Table of band gap, Fermi velocity, formation energy and density for crystals that contain zinc

The table below lists the band gap, Fermi velocity, formation energy and density of 6 crystals that contain zinc, all calculated with r2SCAN+rVV10 in the unnamed plane-wave code.

```
crystal,structure,band gap (eV),mean Fermi velocity (×10⁵ m/s),formation energy (eV/atom),density (g/cm³)
ZnCuO2,P-4m2,0.00,2.32,-1.059,5.85
Ti2ZnSn,Pmmm,0.00,3.59,-0.303,6.85
ZnSiP2,P3m1,0.00,3.39,-0.244,3.40
ZnNiSb,half-Heusler,0.00,9.00,-0.242,8.12
ZnNiCu2,P4/mmm,0.00,6.98,-0.123,9.17
ZnGeN2,P-6m2,0.00,3.60,0.625,5.44
```

On the whole, the density rises along with the Fermi velocity: where the Fermi velocity is higher, the density is usually higher too. Not every pair follows the trend. Compare ZnSiP2 and ZnCuO2: the Fermi velocity is 3.39 ×10⁵ m/s for ZnSiP2 and 2.32 ×10⁵ m/s for ZnCuO2, while the density is 3.40 g/cm³ and 5.85 g/cm³, so here the density is lower for the crystal whose Fermi velocity is higher. The density is highest for ZnNiCu2, at 9.17 g/cm³, and lowest for ZnSiP2, at 3.40 g/cm³.